Mean nearest-neighbour distance and minimum direct gap for a set of sheets that contain selenium

I calculated mean nearest-neighbour distance and minimum direct gap for 19 sheets that contain selenium with PW91, using GPAW. The results are collected in the table below.

```
crystal,mean nearest-neighbour distance (Å),minimum direct gap (eV)
ScAsTeSe2,2.7498,0.30
GeSnSe3S,2.5579,0.52
SiSnSe3S,2.4752,0.54
ScSbTeSe2,2.8230,0.64
ZrTeSe,2.7811,0.74
Sc2GeTe2Se2,2.7255,0.77
ScBiTeSe2,2.8531,0.79
ScInTeSe2,2.7751,0.93
TiSeS,2.4880,0.95
ZrSe2,2.7006,1.12
WTeSe,2.6175,1.34
W3MoSe8,2.5458,1.47
PtSe2,2.5300,1.49
WSe2,2.5481,1.53
MoSeS,2.4594,1.54
In2SeS,2.6094,1.62
WSeS,2.4655,1.68
Ga2SeS,2.4346,2.10
Al2SeS,2.3999,2.69
```

As a rule, the minimum direct gap is smaller where the mean nearest-neighbour distance is larger, though not in every case. This does not hold for ZrSe2 and SiSnSe3S. Although ZrSe2 has the larger mean nearest-neighbour distance (2.7006 Å against 2.4752 Å), its minimum direct gap of 1.12 eV is larger than that of SiSnSe3S, 0.54 eV.

I record a further deviation for ScInTeSe2 relative to GeSnSe3S: the mean nearest-neighbour distance of ScInTeSe2 (2.7751 Å) is larger than that of GeSnSe3S (2.5579 Å), whereas the minimum direct gap of ScInTeSe2 (0.93 eV) is larger than that of GeSnSe3S (0.52 eV). I find the largest minimum direct gap for Al2SeS (2.69 eV) and the smallest for ScAsTeSe2 (0.30 eV). I separated the 5 crystals that contain scandium from the rest. Their mean minimum direct gap is 0.69 eV, that of the rest 1.38 eV. With mean nearest-neighbour distances of 2.5579 Å and 2.5481 Å, GeSnSe3S and WSe2 are nearly alike in this respect, but not in minimum direct gap, which is 0.52 eV and 1.53 eV.